Table of transverse speed of sound and mean nearest-neighbour distance for crystals of space group P2

We calculate the transverse speed of sound and mean nearest-neighbour distance of 9 crystals of space group P2 with PET-OMAD-S, using UPET, and collect the results in the table below.

<table>
<tr><th>crystal</th><th>transverse speed of sound (km/s)</th><th>mean nearest-neighbour distance (Å)</th></tr>
<tr><td>CaZnW2O8</td><td>2.04</td><td>1.893</td></tr>
<tr><td>Mg5ZnSeS5</td><td>2.62</td><td>2.411</td></tr>
<tr><td>TiVWSi6</td><td>4.51</td><td>2.496</td></tr>
<tr><td>TiNbWSi6</td><td>4.32</td><td>2.529</td></tr>
<tr><td>Ti3WSi5Ge3</td><td>4.01</td><td>2.545</td></tr>
<tr><td>ZrTaWSi6</td><td>3.85</td><td>2.561</td></tr>
<tr><td>ZrTaNbSi6</td><td>4.05</td><td>2.585</td></tr>
<tr><td>Hf3WSi5Ge3</td><td>3.21</td><td>2.623</td></tr>
<tr><td>Zr3WSi5Ge3</td><td>3.65</td><td>2.640</td></tr>
</table>

Of all entries, Zr3WSi5Ge3 shows the largest mean nearest-neighbour distance (2.640 Å) and CaZnW2O8 the smallest (1.893 Å). The mean nearest-neighbour distance and the transverse speed of sound show no clear relation in this table.